### Crystals that contain indium: volume per atom, formation energy and Fermi velocity

For 7 crystals that contain indium, the table gives volume per atom, formation energy and Fermi velocity as calculated with PBE in VASP. PBE usually gives volumes slightly larger than measured, and so densities slightly too low.

```
crystal     structure  volume per atom (Å³)  formation energy (eV/atom)  mean Fermi velocity (×10⁵ m/s)
Eu2InHg       Heusler                  30.2                      -0.532                            2.17
La2InCu        P4/mmm                  27.7                      -0.319                            2.56
TiIn          WC type                  20.2                      -0.018                            2.72
KInIr    half-Heusler                  26.3                       0.593                            3.11
KInPt    half-Heusler                  28.4                      -0.017                            4.55
ScInAg2       Heusler                  19.7                      -0.313                            6.08
LiInO          P4/mmm                  13.8                      -1.123                            7.56
```

Looking at the Fermi velocity alone, the range runs from 2.17 ×10⁵ m/s for Eu2InHg to 7.56 ×10⁵ m/s for LiInO. Crystals with a larger volume per atom mostly have a lower Fermi velocity, though not without exceptions. Against the trend, the Fermi velocity of KInPt (4.55 ×10⁵ m/s) is higher than that of TiIn (2.72 ×10⁵ m/s), even though the volume per atom of KInPt is larger, 28.4 Å³ against 20.2 Å³.